GPAW 26.7.0 calculations at the r2SCAN level supplied the change in volume per atom and distance to the site's neighbours of the 8 point defects in crystals that contain boron collected here.

```
crystal  crystal structure                      defect  change in volume (%)  mean distance to neighbours (Å)
Ru2B3             P6_3/mmc                     16.7% C                   0.8                           1.6380
CaB6                 Pm-3m                     8.33% C                  -3.5                           1.6640
VB2                 P6/mmm   C-doped, cell of 24 atoms                  -0.4                           1.6709
WB2               P6_3/mmc                     12.5% C                   0.1                           1.6899
B5As2P3               Imm2  Ge-doped, cell of 30 atoms                   1.0                           2.0747
HfTiB4              P6/mmm  Ag-doped, cell of 24 atoms                   2.8                           2.4762
GaB5As6               Pmm2  Pb-doped, cell of 24 atoms                   7.9                           2.6111
BaB6                 Pm-3m  Cs-doped, cell of 28 atoms                   1.2                           3.1562
```

- Of all the crystals listed, Pb-doped GaB5As6 has the largest change in volume per atom (7.9 %) and CaB6 with 8.33% C the smallest change in volume per atom (-3.5 %).
- Where the change in volume per atom is larger, the distance to the site's neighbours is usually larger too.
- One pair that goes against it is Ru2B3 with 16.7% C and C-doped VB2. Although Ru2B3 with 16.7% C has the larger change in volume per atom, 0.8 % compared with -0.4 %, its distance to the site's neighbours of 1.6380 Å is smaller than the 1.6709 Å of C-doped VB2.